**Overview of elastic constant C11 and estimated Vickers hardness in crystals that contain antimony**

Each of the 17 crystals that contain antimony in the table was calculated with PET-OMAD-S in UPET, and the columns give the resulting elastic constant C11 and estimated Vickers hardness.

```
crystal             C11 (GPa)  estimated Vickers hardness (GPa)
Ga3SbP2 (I-4m2)           120                              5.41
Ga3SbP2 (P3m1)            115                              5.37
AlGa2Sb3 (P3m1)            90                              4.12
Al6SbAs2P3 (P3m1)         116                              5.08
Ga3SbAs2 (I-4m2)          108                              5.12
Al4SbAsP2 (I-42m)         103                              5.48
GaIn2Sb3 (I-4m2)           78                              3.34
AlIn5Sb4As2 (P3m1)         76                              3.16
Al4SbAs3 (P-43m)           93                              5.16
GaIn3Sb4 (P-43m)           61                              3.22
Al4Sb3As (P3m1)            95                              4.40
Ga7Sb6As (R3m)             91                              4.09
Al2GaSb3 (P3m1)            91                              4.20
AlB2SbP2 (P3m1)           185                              9.31
In2SbAs (R3m)              77                              3.31
In3SbP2 (P3m1)             87                              3.66
B5Sb4As (R3m)             206                             10.80
```

The estimated Vickers hardness generally follows the elastic constant C11: a higher elastic constant C11 mostly comes with a higher estimated Vickers hardness. Compare Al6SbAs2P3 and Al4SbAsP2: the elastic constant C11 is 116 GPa for Al6SbAs2P3 and 103 GPa for Al4SbAsP2, yet the estimated Vickers hardness of Al6SbAs2P3, 5.08 GPa, is lower than that of Al4SbAsP2, 5.48 GPa. Of all entries, B5Sb4As has the highest elastic constant C11, 206 GPa, and GaIn3Sb4 the lowest, 61 GPa.

Some of these crystals exist only on paper, and calculations of this kind do not establish whether all of them can be made.